Sheets that contain indium compared by mean nearest-neighbour distance and band gap

We calculated the mean nearest-neighbour distance and band gap of 9 sheets that contain indium with PBEsol, using VASP, and collect the values below.

| crystal | mean nearest-neighbour distance (Å) | band gap (eV) |
|---|---|---|
| AlGa2In3S6 | 2.41 | 2.16 |
| Ga5InSe6 | 2.46 | 1.95 |
| InBiPF | 2.53 | 0.46 |
| AlGaIn4Se6 | 2.53 | 1.74 |
| In2PBr | 2.65 | 0.18 |
| In4Te3S | 2.69 | 1.43 |
| InBiPCl | 2.74 | 0.00 |
| AlInTe2Se | 2.77 | 0.00 |
| InBiPBr | 2.81 | 0.00 |

The mean nearest-neighbour distance and the band gap tend to move in opposite directions. Where the mean nearest-neighbour distance is larger, the band gap is mostly smaller. Compare In4Te3S and InBiPF: the mean nearest-neighbour distance is 2.69 Å for In4Te3S and 2.53 Å for InBiPF, while the band gap is 1.43 eV and 0.46 eV. Against the tendency, the band gap of In4Te3S is larger. Crystals that contain gallium (3 in the table) reach a mean band gap of 1.95 eV, compared with 0.34 eV for the rest.